Listed below are the minimum direct gap and formation energy of 11 crystals that contain zinc, as calculated with PBE in VASP.

| crystal | structure | minimum direct gap (eV) | formation energy (eV/atom) |
|---|---|---|---|
| ZnSiO3 | Pmn2_1 | 2.63 | -2.09 |
| Mg2ZnGeO4 | R3m | 2.09 | -1.81 |
| MgZn2Cd2O5 | C2/m | 1.40 | -1.41 |
| Na2ZnO2 | P2_1/c | 1.45 | -1.38 |
| Zn3Sn2O5 | Imm2 | 1.04 | -1.19 |
| MgZn6CdS8 | P-42m | 1.95 | -0.85 |
| Zn5SnS6 | P3m1 | 0.96 | -0.68 |
| Zn2Cd3Se3S2 | Cm | 0.85 | -0.66 |
| Zn4CdTe2S3 | R3m | 0.33 | -0.58 |
| Zn3Sn5SeS7 | P3m1 | 0.65 | -0.44 |
| ZnPb2Te2S | P3m1 | 0.97 | -0.31 |

An inverse relation between formation energy and minimum direct gap is seen: the crystals with a higher formation energy mostly show a smaller minimum direct gap. Counter to the trend, MgZn6CdS8 shows a minimum direct gap of 1.95 eV, which is larger than the 1.40 eV found for MgZn2Cd2O5, even though MgZn6CdS8 has the higher formation energy (-0.85 eV/atom against -1.41 eV/atom). The formation energy is highest for ZnPb2Te2S (-0.31 eV/atom) and lowest for ZnSiO3 (-2.09 eV/atom).